**Calculated transverse speed of sound, elastic constant C33, formation energy and shear modulus of crystals that contain copper**

The table lists the transverse speed of sound, elastic constant C33, formation energy and shear modulus of 7 crystals that contain copper, calculated with PET-OMat-S in UPET 0.3.1.

\begin{tabular}{lrrrr}
\hline
crystal & transverse speed of sound (km/s) & C33 (GPa) & formation energy (eV/atom) & shear modulus (GPa) \\
\hline
AlCuPt2 (P3m1) & 2.03 & 316.92 & -0.334 & 57 \\
TiCoCuRu (P4mm) & 2.89 & 281.57 & -0.137 & 72 \\
Al2Co2Cu3 (R3m) & 2.68 & 249.16 & 0.023 & 50 \\
NiCu2Ag (P-3m1) & 2.23 & 217.67 & 0.130 & 46 \\
CoNi3Cu8Ag4 (P3m1) & 2.26 & 219.83 & 0.171 & 47 \\
CoCuAg2 (P-6m2) & 1.95 & 183.81 & 0.288 & 36 \\
InCo2Cu (P3m1) & 1.90 & 202.02 & 0.380 & 31 \\
\hline
\end{tabular}

The formation energy mostly runs against the elastic constant C33: crystals with a higher elastic constant C33 generally show a lower formation energy. Not every pair follows the tendency. CoNi3Cu8Ag4 has the higher elastic constant C33 (219.83 GPa, compared with 217.67 GPa for NiCu2Ag), yet its formation energy is higher (0.171 eV/atom, compared with 0.130 eV/atom). If we take only the 3 crystals that contain silver, the mean formation energy is 0.196 eV/atom. The crystals outside this group give a mean of −0.017 eV/atom. Of the crystals in the table, InCo2Cu has the highest formation energy (0.380 eV/atom) and AlCuPt2 has the lowest formation energy (−0.334 eV/atom).